Here are 7 crystals of space group P2_13 that contain silicon. The elastic constant C11, Young's modulus, lattice parameter a and longitudinal speed of sound in each row come from PBEsol calculations run in VASP.

<table>
<tr><th>crystal</th><th>C11 (GPa)</th><th>Young's modulus (GPa)</th><th>a (Å)</th><th>longitudinal speed of sound (km/s)</th></tr>
<tr><td>PdSi</td><td>194.8</td><td>82.1</td><td>4.822</td><td>5.2</td></tr>
<tr><td>FeSi</td><td>417.6</td><td>371.2</td><td>4.407</td><td>8.2</td></tr>
<tr><td>RuSi</td><td>329.8</td><td>285.2</td><td>4.690</td><td>6.7</td></tr>
<tr><td>IrSi</td><td>394.5</td><td>252.4</td><td>4.729</td><td>5.4</td></tr>
<tr><td>TcSi</td><td>355.2</td><td>296.4</td><td>4.728</td><td>7.1</td></tr>
<tr><td>CoSi</td><td>408.1</td><td>327.2</td><td>4.386</td><td>7.8</td></tr>
<tr><td>ReSi</td><td>351.5</td><td>280.4</td><td>4.764</td><td>5.6</td></tr>
</table>

The longitudinal speed of sound ranges from 5.2 km/s for PdSi up to 8.2 km/s for FeSi. Here the longitudinal speed of sound and the Young's modulus give the same order for every crystal in the table.